Table of band gaps for crystals of space group R-3m that contain fluorine

Calculations with G0W0@PBE in VASP supplied the band gaps shown below for 11 crystals of space group R-3m that contain fluorine. All structures used here had first been relaxed with PBEsol. Unlike the other columns, the mean atomic mass comes from the formula rather than from the calculations.

```
crystal  mean atomic mass (u)  band gap (eV)
YOF                     41.30           7.16
NaHF2                   15.50          11.49
BaHgF4                  68.99           4.36
NaBrF2                  35.22           6.35
LiHF2                   11.49          12.69
NaIF2                   46.97           5.59
PtPbF6                  64.53           4.54
SrPbF4                  61.80           6.96
LaOF                    57.97           6.96
NaClF2                  24.11           6.95
BiOF                    81.33           4.05
```

No crystal in the table exceeds the band gap of LiHF2, which is 12.69 eV, and none falls below that of BiOF, which is 4.05 eV. The band gap and the mean atomic mass broadly move in opposite directions: where the former is larger, the latter is usually lower.

Compared with NaBrF2, SrPbF4 has the larger band gap (6.96 eV against 6.35 eV) and yet the higher mean atomic mass (61.80 u against 35.22 u). YOF and NaClF2 also depart from the tendency: YOF has the larger band gap (7.16 eV against 6.95 eV), yet its mean atomic mass of 41.30 u is higher than the 24.11 u of NaClF2.